## A comparison of maximum shift of a host atom and outward shift of the neighbours across point defects in crystals that contain lead

The table below lists the maximum shift of a host atom and outward shift of the neighbours of 11 point defects in crystals that contain lead, all calculated with PBEsol in Quantum ESPRESSO 7.5.

| crystal | crystal structure | defect | max. shift of a host atom (Å) | mean outward shift of neighbours (Å) |
|---|---|---|---|---|
| PbSe | rock salt | Se vacancy, cell of 31 atoms | 0.01 | 0.008 |
| Pb3SeS2 | P-3m1 | S-on-Se antisite, cell of 36 atoms | 0.06 | −0.061 |
| PbS | rock salt | Pb vacancy, cell of 31 atoms | 0.07 | 0.055 |
| Pb2SeS | R-3m | Pb-on-Se antisite, cell of 28 atoms | 0.11 | 0.064 |
| SnPbSeS | Pmm2 | Pb vacancy, cell of 31 atoms | 0.14 | −0.022 |
| ZrHfPb2O6 | R3m | Hf-on-Pb antisite (site 1 of 2), cell of 30 atoms | 0.17 | −0.082 |
| CdPb2SeS2 | P-3m1 | S vacancy, cell of 23 atoms | 0.19 | −0.004 |
| PbHCl | P6_3/mmc | Cl vacancy, cell of 23 atoms | 0.23 | −0.081 |
| Li4ZnRh2Pb | R3m | Li vacancy (site 4 of 4), cell of 31 atoms | 0.28 | −0.063 |
| Ru4SiPb3 | R3 | Pb-on-Si antisite, cell of 32 atoms | 0.41 | 0.344 |
| PbF2 | R-3m | Pb vacancy, −3% biaxial strain in the (111) plane, cell of 23 atoms | 0.41 | 0.391 |

For the 5 entries that contain selenium, the mean maximum shift of a host atom comes to 0.10 Å. The other entries average 0.26 Å. Within this table, the maximum shift of a host atom and the outward shift of the neighbours show no clear relation to each other.